The table covers 12 films that contain carbon. Each row gives the ionisation energy and band gap as calculated with r2SCAN in VASP. All geometries come from an earlier relaxation with PBE.

```
crystal	crystal structure	film	ionisation energy (eV)	band gap (eV)
Li3LaSeC(11-20)	P3m1	10.1 Å	2.917	1.23
Si2CN4(100)	Aea2	13.8 Å	6.840	4.23
BaMgC2O6(11-20)	R-3m	10.2 Å	6.809	4.42
Si2GeSnC2(100)	I-4m2	3.5 Å	3.928	0.28
Si5SnC2(010)	Cm	3.6 Å	5.195	1.03
GePb3C2(11-20)	P3m1	4.0 Å	4.797	0.63
SnGeSiC(11-20)	P3m1	7.5 Å	4.732	0.33
SiCO4(110)	C222_1	9.0 Å	9.459	5.28
Sc2CS(11-20)	P3m1	5.7 Å	3.574	1.29
Y3C2I(11-20)	P-3m1	7.5 Å	2.869	0.72
SiC(110)	zinc blende	15.5 Å, H-capped	5.255	2.06
Al4C3(11-20)	R-3m	6.7 Å	4.888	1.72
```

Of all entries, SiCO4(110) has the highest ionisation energy (9.459 eV), while the ionisation energy of Y3C2I(11-20) is lowest (2.869 eV). There is a tendency for the band gap to be larger where the ionisation energy is higher. Compare Si2GeSnC2(100) with Y3C2I(11-20): at 3.928 eV against 2.869 eV, the ionisation energy of Si2GeSnC2(100) is higher, while its band gap of 0.28 eV is smaller than the 0.72 eV of Y3C2I(11-20).